# A table of crystals of space group Ccce with their formation energy, lattice parameter c and mean nearest-neighbour distance

The values in the table were not taken from experiment but calculated with PBEsol in Quantum ESPRESSO 7.5: they gave the formation energy, lattice parameter c and mean nearest-neighbour distance of 6 crystals of space group Ccce.

| crystal | formation energy (eV/atom) | c (Å) | mean nearest-neighbour distance (Å) |
|---|---|---|---|
| AuPb4 | −0.0206 | 6.78 | 2.9375 |
| AuSn4 | −0.1255 | 6.52 | 2.8619 |
| PdPb4 | −0.1283 | 6.56 | 2.8603 |
| In4Au | −0.1232 | 6.38 | 2.8304 |
| PtSn4 | −0.3288 | 6.38 | 2.7880 |
| CuSn4 | −0.0253 | 6.28 | 2.7528 |

Crystals with a larger mean nearest-neighbour distance mostly had a larger lattice parameter c as well, though the tendency was not strict. Comparing AuSn4 with PdPb4 gave a counterexample. The mean nearest-neighbour distance of AuSn4, 2.8619 Å, was larger than that of PdPb4, 2.8603 Å, whereas its lattice parameter c, 6.52 Å, was smaller than the 6.56 Å found for PdPb4.